### Band gap, density and formation energy across a set of crystals of space group R3m

We start from 10 crystals of space group R3m. For each of them the table gives the band gap, density and formation energy, calculated at the LDA level with GPAW 26.7.0.

```
crystal,band gap (eV),density (g/cm³),formation energy (eV/atom)
Si6SnPb,0.000,4.4,0.20
SiGe9,0.195,5.1,0.01
BeSnAs2,0.000,5.4,-0.10
BeGeP2,0.000,3.5,-0.22
GaSbTeSe2,0.000,6.5,-0.23
InSbTeSe2,0.183,6.6,-0.28
AlSbTeSe2,0.200,5.9,-0.38
InCdPS,0.634,5.0,-0.45
GaSe,0.745,5.3,-0.55
ZnGaPS,1.717,4.2,-0.63
```

Knowing the density of a crystal here tells us little about its band gap. With a density of 5.4 g/cm³ and 5.3 g/cm³, BeSnAs2 and GaSe are almost alike in this respect. Their band gap is not: 0.000 eV against 0.745 eV. In the series AlSbTeSe2 5.9 g/cm³, GaSbTeSe2 6.5 g/cm³, InSbTeSe2 6.6 g/cm³, one element moves down its group of the periodic table, and the density rises at each step. If we take only the 3 crystals that contain tellurium, we find a mean density of 6.3 g/cm³, compared with 4.7 g/cm³ for all others.

Volumes from LDA tend to come out slightly smaller than measured, which makes the densities slightly too high.